This screening covered 13 crystals that contain iron. Their density, formation energy and maximum atomic spin moment were computed with WC in GPAW and are collected in the table.

| crystal | structure | density (g/cm³) | formation energy (eV/atom) | max. spin moment of an atom (μB) |
|---|---|---|---|---|
| FeNiP | P-62m | 7.53 | −0.54 | 1.3 |
| ZnFe3C | Pm-3m | 7.77 | −0.02 | 1.4 |
| FeNiAs | P-62m | 8.68 | −0.16 | 1.6 |
| LiFeH4 | Cmmm | 2.52 | 0.03 | 1.7 |
| FeNiSb | P-62m | 8.97 | 0.10 | 2.1 |
| Fe6SiGeB | P-6 | 7.60 | −0.30 | 2.2 |
| Fe6Ge2B | P-62m | 8.13 | −0.22 | 2.2 |
| Fe6SiGe2 | P-62m | 7.88 | −0.21 | 2.3 |
| Fe6SiSn2 | P-62m | 8.19 | 0.00 | 2.3 |
| Fe6SiGeSn | P-6 | 8.03 | −0.10 | 2.3 |
| InFe6Si | R-3m | 8.31 | −0.07 | 2.4 |
| Fe6SiSn | R-3m | 8.42 | −0.13 | 2.5 |
| LiFeF4 | Cmmm | 3.45 | −2.36 | 4.1 |

Knowing the maximum atomic spin moment of a crystal in this set tells us little about its formation energy. For the other crystals the mean maximum atomic spin moment is 2.3 μB, whereas the 3 crystals that contain nickel average 1.7 μB.